**Computed minimum direct gaps for crystals of three elements**

I computed the minimum direct gaps for 18 crystals of three elements with PW91, using SIESTA, and collect the results in the following table. The geometries come from a prior relaxation with PBEsol. The column of mean atomic mass needs no calculation, since the formula determines it.

| crystal | structure | mean atomic mass (u) | minimum direct gap (eV) |
|---|---|---|---|
| Al5GaN6 | P3m1 | 24.1 | 3.6 |
| YAlO3 | Pnma | 32.8 | 5.8 |
| Ge6Te5S | P1 | 92.2 | 0.6 |
| Al3Ga2Sb5 | C2 | 82.9 | 1.0 |
| SnSiO4 | C222_1 | 35.1 | 3.0 |
| Ca3AsN | Pnma | 41.8 | 0.9 |
| Sc3InN4 | C2/m | 38.2 | 1.5 |
| KSbO2 | R-3m | 48.2 | 1.4 |
| Zr3TiO8 | Amm2 | 37.5 | 2.9 |
| GaInN2 | Cm | 53.1 | 0.6 |
| Mg3ZnO4 | R-3m | 25.3 | 3.4 |
| HfGeO4 | P-42_1m | 52.5 | 2.4 |
| GaAlN2 | I4_1/amd | 31.2 | 2.2 |
| MnRh2O4 | spinel | 46.4 | 0.8 |
| Mg4CdS5 | I-4m2 | 37.0 | 2.8 |
| Sc3Ga2N5 | C2/m | 34.4 | 1.4 |
| Zn8TeS7 | P3m1 | 54.7 | 0.4 |
| AlIn2N3 | Cmc2_1 | 49.8 | 1.1 |

The minimum direct gap and the mean atomic mass tend to move in opposite directions: where the minimum direct gap is larger, the mean atomic mass is mostly lower. Not every pair follows this. For HfGeO4 the minimum direct gap is 2.4 eV and for Ca3AsN it is 0.9 eV, so HfGeO4 has the larger minimum direct gap, yet the mean atomic mass of HfGeO4, 52.5 u, is higher than that of Ca3AsN, 41.8 u. The same happens for SnSiO4 and GaAlN2. Of the two, SnSiO4 has the larger minimum direct gap (3.0 eV, compared with 2.2 eV for GaAlN2), and still its mean atomic mass, 35.1 u, is higher than the 31.2 u I get for GaAlN2.